The distance to the site's neighbours, change in volume per atom and substitution energy of point defects in crystals that contain zirconium

This table holds calculated values of the distance to the site's neighbours, change in volume per atom and substitution energy for 12 point defects in crystals that contain zirconium, obtained with PET-MAD-S 1.6 in UPET.

| crystal | crystal structure | defect | mean distance to neighbours (Å) | change in volume (%) | substitution energy (eV) |
|---|---|---|---|---|---|
| Zr3TaC4 | Pm-3m | Hf-doped, cell of 32 atoms | 2.308 | -0.3 | -0.20 |
| Zr4CN3 | R-3m | Hf-doped, cell of 32 atoms | 2.304 | -0.3 | -0.03 |
| ZrGaH3 | Cmcm | N-doped, cell of 30 atoms | 2.306 | 5.3 | 0.36 |
| ZrHf3Mo2N6 | R3 | Nb-doped, cell of 48 atoms | 2.295 | -0.6 | 0.55 |
| BaZrAg2Sb4 | P4mm | Hf-doped, cell of 32 atoms | 3.237 | -0.1 | 0.64 |
| Zr4HfC2N3 | R3m | B-doped, cell of 30 atoms | 2.360 | 0.9 | 1.25 |
| Zr3NbC4 | R-3m | B-doped, cell of 32 atoms | 2.379 | 0.7 | 1.45 |
| Zr2NbN3 | P-3m1 | C-doped, cell of 24 atoms | 2.295 | 0.4 | 1.47 |
| ZrHfTi2N4 | I4/mmm | Ta-doped, cell of 32 atoms | 2.186 | -0.7 | 1.59 |
| ZrTiN2 | R-3m | W-doped, cell of 28 atoms | 2.191 | 0.0 | 4.04 |
| ZrHf2Ti2N5 | C2/m | Sn-doped, cell of 30 atoms | 2.227 | 1.9 | 5.66 |
| ZrO2 | P4_2/nmc | Pd-doped, cell of 48 atoms | 2.015 | 0.3 | 11.04 |

On the whole, the substitution energy falls as the distance to the site's neighbours rises, with some exceptions. B-doped Zr3NbC4 and Hf-doped Zr4CN3 go against this tendency: B-doped Zr3NbC4 has the larger distance to the site's neighbours (2.379 Å against 2.304 Å), yet its substitution energy is higher (1.45 eV against -0.03 eV). The distance to the site's neighbours is largest for Hf-doped BaZrAg2Sb4, at 3.237 Å, and smallest for Pd-doped ZrO2, at 2.015 Å.